**Crystals that contain titanium: volume per atom and density**

The volume per atom and density of 17 crystals that contain titanium were obtained from r2SCAN calculations run in VASP, and the results are tabulated here. Unlike the other columns, the mean atomic mass followed directly from the chemical formula. Some of these crystals exist only on paper, and calculations of this kind could not show whether all of them can be made.

```
crystal	structure	volume per atom (Å³)	density (g/cm³)	mean atomic mass (u)
Zr3TiTe2O6	Pm	16.9	5.5	56.1
TiRhAs	half-Heusler	16.8	7.4	75.2
Ti2W5	Fmmm	16.0	15.0	145.0
TiVGe4	F222	15.2	7.1	64.9
TiPt7Si8	Pm	15.2	11.2	102.4
Ti2PdPtSi2	Pmn2_1	14.7	8.5	75.6
Ti3Cu2Ru	Pmmn	14.5	7.1	62.0
Ba2TiSnO6	Amm2	13.7	6.5	53.7
BaTi2PbO6	I4mm	13.0	6.9	53.6
BaSrTi2O6	Pmma	12.4	5.6	41.7
ZrHf2TiO8	Cmmm	12.0	7.2	52.0
TiTa2NbO8	Immm	11.5	7.6	52.6
HfTi2MoO8	Imm2	11.2	6.2	41.5
ZrHfTi2N4	P2/m	10.8	8.1	52.7
TiO2	P4_2/mnm	10.4	4.2	26.6
ZrTiVN3	P3m1	10.1	6.4	38.7
Ti8CN7	Cmmm	9.6	5.3	30.8
```

The density tended to follow the mean atomic mass. Crystals whose mean atomic mass was higher generally showed a higher density. Zr3TiTe2O6 and ZrHf2TiO8 went against this. With a mean atomic mass of 56.1 u, Zr3TiTe2O6 exceeded ZrHf2TiO8, at 52.0 u, yet the density of Zr3TiTe2O6 was 5.5 g/cm³ and thus lower than the 7.2 g/cm³ of ZrHf2TiO8. The lower density of Zr3TiTe2O6 came from the room its atoms took up, 16.9 Å³ per atom against 12.0 Å³ for ZrHf2TiO8. This outweighed their higher mass.